The table lists the transverse speed of sound, Young's modulus and formation energy of 19 crystals of 5 elements, calculated with MACE-MPA-0 in MACE.

| crystal | structure | transverse speed of sound (km/s) | Young's modulus (GPa) | formation energy (eV/atom) |
|---|---|---|---|---|
| HfTa2NbV2C4 | Pc | 3.25 | 291.3 | -0.5275 |
| Ta3Nb4VC5N3 | Cm | 3.02 | 245.5 | -0.4807 |
| ZrHfSiSnO8 | Pmmm | 3.80 | 241.7 | -2.7937 |
| KBaNbSnO6 | F-43m | 3.93 | 219.6 | -2.4694 |
| Mn6ZnHgCN | P4/mmm | 2.97 | 189.0 | -0.0955 |
| Mg2Zn2SiSnO8 | Imm2 | 3.43 | 153.7 | -2.2107 |
| Li2Sc2SiGe3O12 | P1 | 3.43 | 113.2 | -2.5637 |
| Al8In2Sb2As3P5 | Cm | 2.95 | 84.5 | -0.4019 |
| Al3InSbAs2P | Pmm2 | 2.69 | 76.9 | -0.3535 |
| AlGa2In3As4P2 | C222 | 2.42 | 72.3 | -0.3099 |
| BaSrCd2As4O14 | P1 | 2.32 | 68.8 | -1.8299 |
| Cd3Ni2AgPtSn3 | Pm | 1.65 | 68.0 | -0.1316 |
| AlIn3SbAsP2 | Cm | 2.33 | 66.9 | -0.2406 |
| Al2GaIn3Sb3As3 | Pm | 2.12 | 58.0 | -0.2107 |
| MgAlGa3CdSe8 | R3m | 1.98 | 53.6 | -0.6398 |
| AlGa2InBi2As2 | Pm | 1.77 | 48.8 | -0.1231 |
| MgZnCd2SO3 | Pm | 1.92 | 47.2 | -1.3497 |
| Al2GaIn3Sb4As2 | C2 | 1.59 | 42.8 | 0.0321 |
| Al2Ga3InSb4As2 | C2 | 1.61 | 42.7 | 0.0329 |

Transverse speed of sound and formation energy tend to move in opposite directions, a higher transverse speed of sound mostly paired with a lower formation energy. Compare Mn6ZnHgCN with MgZnCd2SO3: transverse speed of sound 2.97 km/s against 1.92 km/s, formation energy -0.0955 eV/atom against -1.3497 eV/atom. The transverse speed of sound of Mn6ZnHgCN is higher, and still its formation energy is higher.